**The densities of states near the Fermi level of crystals that contain silicon**

For 9 crystals that contain silicon, the table gives the densities of states near the Fermi level. The values come from calculations with LAK, carried out in VASP 6.6.1. The crystal structures had been relaxed beforehand with a different method, r2SCAN. Unlike the other columns, the mean atomic mass requires no calculation beyond the formula.

| crystal | structure | DOS within 0.2 eV of the Fermi level (states/eV per atom) | mean atomic mass (u) |
|---|---|---|---|
| Si3Sn4C | Pmm2 | 0.15 | 71.4 |
| HfSi | Pnma | 0.20 | 103.3 |
| Co2Ni2SiGe3 | Pm | 0.24 | 60.2 |
| SiC | WC type | 0.25 | 20.0 |
| Ta2SiGe3 | C2 | 0.25 | 101.3 |
| TaSiC2 | R3m | 0.34 | 58.3 |
| Nb2SiC | Pmmn | 0.49 | 56.5 |
| Nb2SiC | R-3m | 0.58 | 56.5 |
| CrMoSiC | R3m | 0.77 | 47.0 |

The density of states near the Fermi level and the mean atomic mass broadly run in opposite directions. The tendency does not hold for Nb2SiC (Pmmn) and SiC. Although the density of states near the Fermi level is higher for Nb2SiC (Pmmn), at 0.49 states/eV per atom compared with 0.25 states/eV per atom, its mean atomic mass of 56.5 u is higher than the 20.0 u of SiC. The density of states near the Fermi level is highest for CrMoSiC (0.77 states/eV per atom). It is lowest for Si3Sn4C (0.15 states/eV per atom).